### A table of volume per atom and degree of spin polarisation near the Fermi level for crystals of two elements

We report the volume per atom and degree of spin polarisation near the Fermi level of 11 crystals of two elements, calculated at the RPBE level with VASP 6.6.1.

```
crystal,structure,volume per atom (Å³),degree of spin polarisation (%)
FeSi,P6_3/mmc,16.046,54
ScNi5,P6/mmm,13.289,40
CoRh,P4/mmm,12.893,31
AlCo,P4/nmm,12.836,36
AlCo,R-3m,12.683,48
CoSi,Pnma,11.849,16
MnFe3,P4/mmm,11.525,50
CoSi,CsCl type,11.001,59
VO2,rutile,10.260,99
VO2,P4_2/mnm,10.221,99
CrN,rock salt,9.247,76
```

The mean degree of spin polarisation near the Fermi level comes to 38 % across the 5 crystals that contain cobalt, and to 70 % across the others. The volume per atom and the degree of spin polarisation near the Fermi level broadly move in opposite directions: where the volume per atom is larger, the degree of spin polarisation near the Fermi level is mostly lower. For FeSi and CoSi (Pnma) the pattern is reversed: FeSi leads in volume per atom (16.046 Å³ against 11.849 Å³), yet its degree of spin polarisation near the Fermi level is higher (54 % against 16 %).